**A table of work function, surface energy and mean nearest-neighbour distance for films with (001) faces**

The table below lists 8 films with (001) faces with their work function, surface energy and mean nearest-neighbour distance, all of them calculated with r2SCAN in the unnamed plane-wave code.

| crystal | crystal structure | film | work function (eV) | surface energy (J/m²) | mean nearest-neighbour distance (Å) |
|---|---|---|---|---|---|
| TiSe(001) | Pnma | 6.3 Å | 4.1 | 0.847 | 2.5535 |
| Sr2CuO3(001) | Immm | 12.7 Å | 2.0 | 0.719 | 2.1333 |
| Al(001) | fcc | 12.1 Å | 4.3 | 1.102 | 2.8140 |
| Cu(001) | fcc | 10.7 Å | 4.5 | 1.747 | 2.4993 |
| Co3Ni2Pt(001) | I4_1/amd | 21.0 Å | 4.6 | 2.563 | 2.4820 |
| AlAg8(001) | I4/mmm | 6.1 Å | 4.3 | 1.033 | 2.8208 |
| RuSi(001) | P2_13 | 7.1 Å | 4.6 | 2.323 | 2.4061 |
| Al2CoNi(001) | P2_1 | 4.6 Å | 4.2 | 2.096 | 2.3402 |

Of all the crystals here, the surface energy is highest for Co3Ni2Pt(001) (2.563 J/m²) and lowest for Sr2CuO3(001) (0.719 J/m²). Looking across the table, a larger work function tends to come with a higher surface energy. The tendency does not hold for every pair. Al(001) has the larger work function (4.3 eV against 4.2 eV for Al2CoNi(001)), yet its surface energy of 1.102 J/m² is lower than that of Al2CoNi(001), at 2.096 J/m².